## Formation energy and maximum atomic spin moment for crystals of space group P-4m2

For 11 crystals of space group P-4m2, the formation energy and maximum atomic spin moment were calculated in VASP 6.6.1 at the PBE level and are listed in the table. The column for mean atomic mass is taken from the formula of each crystal rather than calculated.

| crystal | formation energy (eV/atom) | mean atomic mass (u) | max. spin moment of an atom (μB) |
|---|---|---|---|
| Hf2TiTaO8 | -3.08 | 59.5 | 0.55 |
| DyLuPt2Bi2 | -0.98 | 190.9 | 4.62 |
| Zr4CoNi2P8 | -0.98 | 52.6 | 0.70 |
| La2CoCuSb4 | -0.67 | 110.9 | 1.01 |
| La4Mn3Sb8 | -0.66 | 113.0 | 3.66 |
| La2Ga7Co | -0.47 | 82.5 | 0.77 |
| VFeNi3Pt3 | -0.28 | 108.5 | 3.13 |
| Sc3V3Tl2C2 | -0.28 | 72.0 | 1.07 |
| Mn3IrC | -0.11 | 73.8 | 2.29 |
| Co3Pt3Mo2 | -0.06 | 119.2 | 0.84 |
| Ca2LiNi7 | 0.03 | 49.8 | 0.46 |

Of all entries, DyLuPt2Bi2 reaches the largest maximum atomic spin moment with 4.62 μB, while Ca2LiNi7 stays at 0.46 μB, the smallest value listed. Crystals with a larger maximum atomic spin moment mostly have a higher mean atomic mass as well. VFeNi3Pt3 goes against this tendency. Its maximum atomic spin moment is larger than that of Co3Pt3Mo2 (3.13 μB against 0.84 μB), yet its mean atomic mass is lower (108.5 u against 119.2 u). Among the 3 crystals that contain platinum, the maximum atomic spin moment averages 2.86 μB. The other crystals average 1.31 μB.